# Calculated band gaps of crystals that contain sulfur

Listed here are 14 crystals that contain sulfur together with their band gaps, as calculated in SIESTA at the AM05 level. The geometries come from an earlier relaxation with r2SCAN. No calculation is needed for the mean atomic mass, which is determined by the formula.

```
crystal       structure  band gap (eV)  mean atomic mass (u)
Zn2Cd3Se2S3         R3m           0.89                  72.2
Cu3SbS4           I-42m           0.00                  55.1
VGaS2              R-3m           0.00                  46.2
LaScB2S6            R-3           1.83                  39.8
CdPbTeS             R3m           0.25                 119.8
Lu2S3              Pnma           0.56                  89.2
Lu2S3              R-3c           2.29                  89.2
SrS           rock salt           2.50                  59.8
Ta2S5              C2/c           0.34                  74.6
In8Ge2Sb4SeS       Amm2           0.00                 103.9
In4GeSb2S         I-42m           0.00                 100.9
Nb2CS          P6_3/mmc           0.00                  57.5
Cd5SeS4              Cm           1.06                  76.9
Sn2TeS3              C2           1.54                  76.9
```

The mean atomic mass and the band gap do not appear to be related in any consistent way here. Averaged over the 3 crystals that contain antimony, the band gap is 0.00 eV, compared with 1.02 eV for the others.